The table below gives the density, volume per atom, formation energy and density of states near the Fermi level of 12 crystals that contain gold, calculated with PBEsol in the unnamed code.

| crystal | structure | density (g/cm³) | volume per atom (Å³) | formation energy (eV/atom) | DOS within 0.2 eV of the Fermi level (states/eV per atom) |
|---|---|---|---|---|---|
| Tl2Au | I4/mcm | 13.81 | 24.273 | -0.017 | 0.39 |
| In2Au | antifluorite | 10.16 | 23.244 | -0.251 | 0.35 |
| InAgAu | half-Heusler | 10.78 | 21.538 | -0.059 | 0.39 |
| Au2PdSn | P-6m2 | 12.69 | 20.252 | -0.005 | 0.47 |
| InAu | CsCl type | 12.92 | 20.044 | -0.097 | 0.44 |
| Ag2AuSn | Pm | 12.07 | 18.273 | -0.079 | 0.29 |
| LiScAuSn | F-43m | 8.43 | 18.095 | -0.568 | 0.54 |
| Ta8Au | I4/mmm | 17.30 | 17.541 | -0.057 | 0.75 |
| CuAuPd2Sn2 | P-3m1 | 11.72 | 16.777 | -0.279 | 0.27 |
| AgAu2Pd | F-43m | 15.47 | 16.319 | -0.052 | 0.30 |
| AuO | C2/c | 11.12 | 15.896 | -0.074 | 0.25 |
| YAuO3 | R32 | 8.08 | 13.727 | -1.552 | 0.84 |

The formation energy and the density broadly rise together: entries whose formation energy is higher mostly have a density that is higher too. InAgAu and InAu illustrate an exception: the formation energy of InAgAu (-0.059 eV/atom) is higher than that of InAu (-0.097 eV/atom), but the density of InAgAu (10.78 g/cm³) is lower than that of InAu (12.92 g/cm³). The highest formation energy in the table belongs to Au2PdSn (-0.005 eV/atom). The lowest formation energy belongs to YAuO3 (-1.552 eV/atom).